### Crystals that contain phosphorus compared by densities of states near the Fermi level

We calculate the densities of states near the Fermi level of 7 crystals that contain phosphorus with LDA in PySCF 2.15.1 and collect the values in the table below. All structures were relaxed with PBE before these calculations. The formula alone fixes the mean atomic mass, so it is not a calculated result.

```
crystal	structure	DOS within 0.2 eV of the Fermi level (states/eV per atom)	mean atomic mass (u)
Ga2PN	P3m1	0.091	46
InBP2	P3m1	0.123	47
BaCuP	P6_3/mmc	0.168	77
MoAsP	Cmc2_1	0.181	67
Cd3AsP	Cmme	0.251	89
Cd3SbP	Cmme	0.292	98
Cd3BiP	Cmme	0.377	115
```

Cd3BiP has the highest density of states near the Fermi level in the table, 0.377 states/eV per atom, and Ga2PN the lowest, 0.091 states/eV per atom. In most pairs of crystals, the one with the higher mean atomic mass also has the higher density of states near the Fermi level. BaCuP breaks the pattern relative to MoAsP. Its mean atomic mass is higher (77 u against 67 u), and still its density of states near the Fermi level is lower (0.168 states/eV per atom against 0.181 states/eV per atom).